### Table of minimum optical phonon frequency and density for crystals that contain tin

For 8 crystals that contain tin, the minimum optical phonon frequency and density were calculated with PET-MAD-S 1.6+D3(BJ), using UPET, and are given in the following table.

<table>
<tr><th>crystal</th><th>structure</th><th>min. optical phonon at Γ (cm⁻¹)</th><th>density (g/cm³)</th></tr>
<tr><td>K2SnPbICl5</td><td>Pmmm</td><td>-112.71</td><td>3.200</td></tr>
<tr><td>SnO2</td><td>P6_222</td><td>-108.09</td><td>3.730</td></tr>
<tr><td>Ca2CdSnCl8</td><td>P4mm</td><td>-101.94</td><td>3.032</td></tr>
<tr><td>Si2SnO6</td><td>C222</td><td>-93.89</td><td>3.112</td></tr>
<tr><td>Ba2SnPbCl8</td><td>P4mm</td><td>-25.45</td><td>4.339</td></tr>
<tr><td>Cs2SnI6</td><td>Fm-3m</td><td>11.96</td><td>4.914</td></tr>
<tr><td>HfSnI8</td><td>P2</td><td>30.07</td><td>5.464</td></tr>
<tr><td>Ca2SnO4</td><td>Pbam</td><td>107.07</td><td>4.844</td></tr>
</table>

A higher density goes, as a rule, with a higher minimum optical phonon frequency. An exception is K2SnPbICl5 compared with Ca2CdSnCl8. Although K2SnPbICl5 has the higher density, 3.200 g/cm³ against 3.032 g/cm³, its minimum optical phonon frequency of -112.71 cm⁻¹ is lower than the -101.94 cm⁻¹ of Ca2CdSnCl8. Averaged over the 3 crystals that contain chlorine, the minimum optical phonon frequency is -80.03 cm⁻¹, compared with -10.58 cm⁻¹ for the others.

Imaginary phonon frequencies are listed as negative values in the table. Where such a value occurs, the structure is unstable in this form.